The table below lists the lattice parameter c and mean nearest-neighbour distance of 8 crystals of space group P-42m that contain phosphorus, calculated with PBE in Quantum ESPRESSO. Unlike the other columns, the mean atomic mass is taken from the formula rather than calculated.

| crystal | c (Å) | mean atomic mass (u) | mean nearest-neighbour distance (Å) |
|---|---|---|---|
| Al2GaInP4 | 5.6019 | 45 | 2.41 |
| AlGaIn2P4 | 5.7541 | 56 | 2.44 |
| Ga4SbAs2P | 5.7927 | 73 | 2.47 |
| Ga4Sb2AsP | 5.9309 | 79 | 2.51 |
| BaNaGaIn2P4 | 6.0824 | 65 | 2.64 |
| In4Sb2AsP | 6.3767 | 101 | 2.70 |
| Y4P2SeS2 | 6.4621 | 62 | 2.70 |
| Y4P2Se2S | 6.5450 | 68 | 2.73 |

Lattice parameter c ranges from 5.6019 Å for Al2GaInP4 up to 6.5450 Å for Y4P2Se2S. As a general tendency, a larger mean nearest-neighbour distance goes with a larger lattice parameter c in this table. For the 5 entries that contain gallium, the mean lattice parameter c comes to 5.8324 Å. For the rest it is 6.4613 Å.